Results for films that contain scandium: work function and density of states near the Fermi level

The table covers 10 films that contain scandium. Its columns give the work function and density of states near the Fermi level. Every value comes from a calculation with HSE06 in the unnamed plane-wave code. The crystal structures were relaxed beforehand with r2SCAN.

| crystal | crystal structure | film | work function (eV) | DOS within 0.2 eV of the Fermi level (states/eV per atom) |
|---|---|---|---|---|
| ScWO4(010) | Cmmm | 6.9 Å | 4.45 | 0.31 |
| ScPd7As2(100) | I4/mmm | 8.0 Å | 4.47 | 0.31 |
| Sc2BiP(11-20) | P6_3/mmc | 9.4 Å | 4.14 | 0.33 |
| ScInPdPt(110) | F-43m | 6.9 Å | 4.21 | 0.39 |
| ScInCu(11-20) | P6_3/mmc | 4.5 Å | 4.07 | 0.62 |
| Sc3AlCu2(101) | P4/mmm | 9.2 Å | 3.58 | 0.73 |
| MgSc2N(11-20) | P6_3/mmc | 8.0 Å | 3.30 | 0.74 |
| Sc2Sb(101) | P4/nmm | 3.7 Å | 2.23 | 0.84 |
| Sc6In2O(111) | Fm-3m | 15.4 Å | 3.90 | 0.88 |
| Sc3S2(11-20) | R-3m | 3.6 Å | 3.07 | 0.91 |

The work function ranges from 2.23 eV for Sc2Sb(101) to 4.47 eV for ScPd7As2(100). The work function tends to fall as the density of states near the Fermi level rises. It is mostly smaller where the density of states near the Fermi level is higher. Sc6In2O(111) and MgSc2N(11-20) break the tendency. With 0.88 states/eV per atom, the density of states near the Fermi level of Sc6In2O(111) is higher than the 0.74 states/eV per atom of MgSc2N(11-20). Its work function, 3.90 eV, is larger than the 3.30 eV of MgSc2N(11-20).